### Point defects in crystals that contain germanium: distance to the site's neighbours and change in volume per atom from calculation

Unnamed-code calculations at the r2SCAN+rVV10 level supplied the distance to the site's neighbours and change in volume per atom of the 6 point defects in crystals that contain germanium collected here.

| crystal | crystal structure | defect | mean distance to neighbours (Å) | change in volume (%) |
|---|---|---|---|---|
| Si4GeSn | P3m1 | Al-doped, cell of 24 atoms | 2.443 | 0.822 |
| FeCo2Ge | Heusler | Sn-doped, cell of 32 atoms | 2.544 | 1.786 |
| GeSeS | P-3m1 | In-doped, cell of 24 atoms | 2.571 | 0.842 |
| Si3Ge6SnPb2 | P31m | In-doped, cell of 36 atoms | 2.574 | -0.811 |
| GeS | Pnma | 25% Si | 2.596 | -10.099 |
| Ge4TeSeS2 | Pm | I-doped, cell of 32 atoms | 2.996 | -0.735 |

Crystals with a larger distance to the site's neighbours tend to have a smaller change in volume per atom. Sn-doped FeCo2Ge and Al-doped Si4GeSn do not fit the pattern. The distance to the site's neighbours of Sn-doped FeCo2Ge, 2.544 Å, is larger than that of Al-doped Si4GeSn, 2.443 Å, but its change in volume per atom is larger: 1.786 % versus 0.822 %. Averaged over the 3 crystals that contain sulfur, the distance to the site's neighbours comes to 2.721 Å. For the others it is 2.520 Å.